### Results for density of states near the Fermi level, outward shift of the neighbours and maximum shift of a host atom of point defects in crystals that contain tungsten

For 9 point defects in crystals that contain tungsten, the density of states near the Fermi level, outward shift of the neighbours and maximum shift of a host atom were calculated with r2SCAN using VASP, and the values are given below.

```
crystal   crystal structure                                               defect  DOS within 0.4 eV of the Fermi level (states/eV per atom)  mean outward shift of neighbours (Å)  max. shift of a host atom (Å)
WMoN2              P6_3/mmc                          W vacancy, cell of 31 atoms                                                       0.31                                  0.04                           0.21
TaWMoP3                P3m1  P vacancy (next to 3 Mo and 3 Ta), cell of 23 atoms                                                       0.49                                  0.01                           0.11
WB2                P6_3/mmc                          W vacancy, cell of 47 atoms                                                       0.25                                 -0.05                           0.10
ZrWC                   P3m1                   Zr-on-W antisite, cell of 27 atoms                                                       0.48                                  0.07                           0.07
WP                  WC type                          W vacancy, cell of 35 atoms                                                       0.37                                 -0.05                           0.05
W4MoC5                   Cm            C vacancy (site 5 of 5), cell of 29 atoms                                                       0.23                                  0.02                           0.05
TiW               CsCl type                   Ti-on-W antisite, cell of 32 atoms                                                       1.44                                  0.04                           0.04
NbW4                 I4/mmm                         Nb vacancy, cell of 24 atoms                                                       0.56                                 -0.03                           0.03
TaWMo2N4               P2/m     W-on-Mo antisite (site 1 of 2), cell of 32 atoms                                                       0.41                                 -0.02                           0.02
```

No clear relation between the maximum shift of a host atom and the outward shift of the neighbours is seen in this table.